### Calculated band gaps of crystals of four elements

The table below lists the band gaps of 14 crystals of four elements, as calculated with DSH in VASP. Structural relaxation had been carried out in advance with HSE06, and the resulting geometries were used as given. The mean atomic mass listed in the table is not a result of the calculations but follows directly from the chemical formula.

\begin{tabular}{lrr}
\hline
crystal & band gap (eV) & mean atomic mass (u) \\
\hline
SiGe2SnO8 (Immm) & 5.6 & 35.0 \\
AlGaTeS2 (Pmm2) & 3.7 & 57.7 \\
SiSnPb2O8 (Immm) & 2.3 & 57.4 \\
Cs2AgBiCl6 (Fm-3m) & 4.0 & 79.5 \\
Li6PClO5 (F-43m) & 9.4 & 14.5 \\
LiNb2AgO6 (R3) & 4.8 & 39.7 \\
Li6PBrO5 (F-43m) & 9.0 & 17.9 \\
AlGaTeS2 (Imm2) & 3.4 & 57.7 \\
Hf2SiGeO8 (I-4m2) & 8.3 & 48.8 \\
LaInAu2O4 (C2/m) & 2.9 & 89.0 \\
La2ScAlO6 (R-3) & 7.1 & 44.6 \\
Li6PIO5 (F-43m) & 8.5 & 21.5 \\
GaInCu2S4 (I-4) & 2.3 & 55.0 \\
Hf2SiSnO8 (Immm) & 5.0 & 52.6 \\
\hline
\end{tabular}

The table shows a tendency for the band gap to decrease as the mean atomic mass increases, though not without exceptions. One departure from the trend concerns Cs2AgBiCl6 and GaInCu2S4. With a mean atomic mass of 79.5 u, Cs2AgBiCl6 lies above GaInCu2S4 at 55.0 u, but its band gap, 4.0 eV, is larger than that of GaInCu2S4, 2.3 eV. A further exception is found for Hf2SiGeO8 and SiGe2SnO8. The mean atomic mass of Hf2SiGeO8 is higher (48.8 u against 35.0 u), yet its band gap is larger than that of SiGe2SnO8 (8.3 eV against 5.6 eV). The series Li6PClO5 9.4 eV, Li6PBrO5 9.0 eV, Li6PIO5 8.5 eV differs only in one element, taken from successive rows of the same group. Its band gap falls throughout.

The present calculations do not address whether all of these crystals can be made. Certain of them exist only on paper.